## Computed electronic permittivity, band gap, lattice parameter c and density across crystals of space group I-42d that contain nitrogen

We calculate electronic permittivity, band gap, lattice parameter c and density for 8 crystals of space group I-42d that contain nitrogen with r2SCAN, using the unnamed plane-wave code, and list them below.

<table>
<tr><th>crystal</th><th>electronic relative permittivity</th><th>band gap (eV)</th><th>c (Å)</th><th>density (g/cm³)</th></tr>
<tr><td>CuPN2</td><td>6.07</td><td>2.130</td><td>7.692</td><td>5.32</td></tr>
<tr><td>Ge2SnN4</td><td>5.84</td><td>1.496</td><td>7.058</td><td>6.12</td></tr>
<tr><td>AgPN2</td><td>5.52</td><td>2.362</td><td>7.447</td><td>6.28</td></tr>
<tr><td>NaPN2</td><td>3.78</td><td>5.298</td><td>6.983</td><td>3.17</td></tr>
<tr><td>HfGe2N4</td><td>6.52</td><td>3.055</td><td>6.159</td><td>7.72</td></tr>
<tr><td>Si2PbN4</td><td>6.63</td><td>1.314</td><td>6.952</td><td>6.46</td></tr>
<tr><td>Hf2GeN4</td><td>6.87</td><td>2.111</td><td>6.621</td><td>9.04</td></tr>
<tr><td>Si2GeN4</td><td>4.68</td><td>3.909</td><td>6.618</td><td>4.34</td></tr>
</table>

The electronic permittivity ranges from 3.78 for NaPN2 to 6.87 for Hf2GeN4. Across the table, densities and electronic permittivities mostly rise together.

Compare AgPN2 with CuPN2: the density of AgPN2 is higher at 6.28 g/cm³ (against 5.32 g/cm³), but its electronic permittivity of 5.52 is lower than the 6.07 of CuPN2. The 3 crystals that contain phosphorus have a mean electronic permittivity of 5.12, the rest 6.11.